The bulk modulus and refractive index given here for 11 crystals of three elements came from PBE calculations run in VASP.

| crystal | bulk modulus (GPa) | long-wavelength refractive index |
|---|---|---|
| Ti2GeO6 (C2) | 10.2 | 1.83 |
| Zn2SeS (R3m) | 63.2 | 2.58 |
| Al2GaP3 (P3m1) | 80.6 | 2.99 |
| LiNbO3 (R-3) | 82.2 | 2.09 |
| Ba2HfO4 (I4/mmm) | 109.8 | 2.09 |
| Mg3ZnO4 (P-43m) | 119.2 | 1.83 |
| ZrCdO3 (R32) | 133.1 | 2.24 |
| AlInO3 (R3m) | 183.1 | 2.01 |
| Sc2InN3 (P-3m1) | 186.1 | 3.09 |
| AlInO3 (R32) | 187.0 | 2.04 |
| ScTaO4 (Cmmm) | 187.4 | 2.30 |

No clear connection between the refractive index and the bulk modulus appeared in these data. Of the crystals in the table, 8 contain oxygen. Their mean refractive index was 2.05, against 2.89 for the others.